### Comparing elastic constant C13, elastic constant C33 and transverse speed of sound in crystals that contain yttrium

This table collects calculated values for 15 crystals that contain yttrium. The properties shown are elastic constant C13, elastic constant C33 and transverse speed of sound, and every value comes from r2SCAN calculations in the unnamed code.

```
crystal     structure  C13 (GPa)  C33 (GPa)  transverse speed of sound (km/s)
YB2C2          P4/mbm      38.79     229.99                               5.5
YScInN3          P3m1      93.41     358.86                               4.2
LaYGa2O6       P4/mmm     126.37     357.90                               4.1
Y2InN3          P-3m1      88.57     324.16                               3.8
Y2O3             R-3c      94.86     182.75                               3.6
YIn2N3          P-3m1      92.42     330.90                               3.6
YGa2N3          P-3m1      93.86     420.75                               3.6
Y3Sc2InP6        P3m1      57.74     162.32                               3.5
YAgSi           P-62m      64.61     169.30                               3.1
YTiGa          P4/nmm      46.22     128.58                               2.9
Y4Se3            R-3m      54.49     112.16                               2.7
Y2C              R-3m      22.69     114.46                               2.6
La4Y2O9            R3      85.96     143.56                               2.4
YCd4AsO4       P4/mmm      54.39     142.07                               2.4
Y3Sc2InSb6       P3m1      46.37      98.20                               2.3
```

The crystal with the highest elastic constant C13 is LaYGa2O6 (126.37 GPa), and the one with the lowest elastic constant C13 is Y2C (22.69 GPa). There is a tendency in the table: where the elastic constant C13 is higher, the elastic constant C33 is usually higher as well. It is a tendency, not a strict law, so some crystals may not follow it.

We can see an exception when we compare Y4Se3 with YB2C2. Y4Se3 has the higher elastic constant C13 (54.49 GPa against 38.79 GPa), and yet its elastic constant C33 of 112.16 GPa is lower than the 229.99 GPa of YB2C2. We find another exception in Y2O3 and YIn2N3. Although the elastic constant C13 is higher for Y2O3 (94.86 GPa) than for YIn2N3 (92.42 GPa), the elastic constant C33 of Y2O3, 182.75 GPa, is lower than that of YIn2N3, which is 330.90 GPa. It is instructive to compare Y2O3 with YGa2N3. Their elastic constant C13 is almost the same (94.86 GPa and 93.86 GPa), yet the elastic constant C33 is 182.75 GPa for Y2O3 and 420.75 GPa for YGa2N3. We can split the table into two groups. The 4 crystals that contain nitrogen have an average elastic constant C13 of 92.06 GPa, and the other crystals average 62.95 GPa.

One point to remember is that some of these crystals exist only on paper. Calculations of this kind do not show whether they can all be made.